Mean nearest-neighbour distance, density and band gap of crystals of space group C2

Here are 8 crystals of space group C2. The columns show mean nearest-neighbour distance, density and band gap. These are calculated values. The method is PBEsol, and the program is the unnamed code.

| crystal | mean nearest-neighbour distance (Å) | density (g/cm³) | band gap (eV) |
|---|---|---|---|
| Ag3Au2Pt | 2.83 | 15.40 | 0.000 |
| Nb4As3P | 2.57 | 7.78 | 0.000 |
| TiNbN2 | 2.12 | 7.07 | 0.000 |
| TiNbSi2Ge2 | 2.58 | 6.36 | 0.000 |
| ZrNiSi2Ge2 | 2.58 | 6.31 | 0.000 |
| La2TaNbS8 | 2.45 | 4.94 | 0.417 |
| Sn2SeS3 | 2.44 | 4.02 | 1.494 |
| KCuH2O2 | 1.39 | 2.71 | 2.301 |

Ag3Au2Pt has the largest mean nearest-neighbour distance in the table, at 2.83 Å. KCuH2O2 has the smallest, at 1.39 Å. The band gap and the mean nearest-neighbour distance tend to move in opposite directions. A larger band gap usually comes with a smaller mean nearest-neighbour distance. Not every pair fits. La2TaNbS8 has the larger band gap, 0.417 eV compared with 0.000 eV for TiNbN2. Its mean nearest-neighbour distance, 2.45 Å, is larger than the 2.12 Å of TiNbN2.